Computed volume per atom and band gap of crystals of space group C2

We calculate the volume per atom and band gap of 10 crystals of space group C2 with PBE in CP2K 2026.2 and collect the values in the table below. The mean atomic mass does not come from the calculations. It follows from the formula. Band gaps calculated with PBE are usually smaller than measured ones. We expect slightly too large volumes from PBE, and therefore slightly too low densities.

```
crystal         volume per atom (Å³)  mean atomic mass (u)  band gap (eV)
TiNbSi2Ge2                     15.53                  57.0            0.0
Ti2Si3Ge                       14.66                  42.1            0.0
Si6GeSn4C                      23.30                  60.7            0.0
LuYMg                          28.75                  96.1            0.0
ZrTi3Si4Ge4                    15.95                  53.1            0.0
Sc2Ta2Al3GaSi4                 16.59                  59.6            0.0
TiMoN                          12.22                  52.6            0.0
Cu3Pt7                         14.84                 155.6            0.0
MgZn5O6                        12.47                  37.3            1.0
Sc6TaNbO14                     11.90                  34.9            3.1
```

LuYMg has the largest volume per atom in the table, 28.75 Å³, and Sc6TaNbO14 the smallest, 11.90 Å³. A larger volume per atom tends to go with a higher mean atomic mass. Sc2Ta2Al3GaSi4 breaks the pattern relative to Cu3Pt7. Its volume per atom is larger (16.59 Å³ against 14.84 Å³), and still its mean atomic mass is lower (59.6 u against 155.6 u). Ti2Si3Ge and Cu3Pt7 have nearly the same volume per atom (14.66 Å³ and 14.84 Å³) but clearly different mean atomic masses (42.1 u and 155.6 u).